### Crystals of space group Cm: calculated density and mean nearest-neighbour distance

Using optB88-vdW in CP2K, we computed the density and mean nearest-neighbour distance of 13 crystals of space group Cm. The table summarizes what came out. Unlike the other columns, the mean atomic mass needs no calculation, since the formula alone determines it.

```
crystal       density (g/cm³)  mean nearest-neighbour distance (Å)  mean atomic mass (u)
Re4Te7S                 9.056                               2.6455                139.17
Bi3SbTe3SeS2            6.633                               2.9374                127.46
Hf4TeSe2S5              6.619                               2.5943                 96.65
NbMoSe4                 6.334                               2.5856                 84.12
SnSb2Te2Se2             5.795                               2.9712                110.77
Ge2Sb2Te5               5.671                               2.8755                114.09
MoSn2Se3S3              5.017                               2.5534                 74.05
Ga3In3As4P2             4.877                               2.5047                 76.27
AlGa4Sb2As3             4.859                               2.5409                 77.42
Si2GeSnC2               4.796                               2.0353                 45.26
Si2Ge9Sn                4.686                               2.4833                 69.05
NbMoS4                  4.620                               2.4487                 52.85
TiMoS4                  4.030                               2.4264                 45.34
```

Sorting by mean nearest-neighbour distance and by mean atomic mass gives broadly similar orders, since crystals with a larger mean nearest-neighbour distance tend to have a higher mean atomic mass. When SnSb2Te2Se2 and Re4Te7S are compared, the tendency is reversed: SnSb2Te2Se2 has the larger mean nearest-neighbour distance, 2.9712 Å against 2.6455 Å, yet its mean atomic mass is lower, 110.77 u against 139.17 u. The largest mean nearest-neighbour distance in the table belongs to SnSb2Te2Se2, and the smallest mean nearest-neighbour distance belongs to Si2GeSnC2.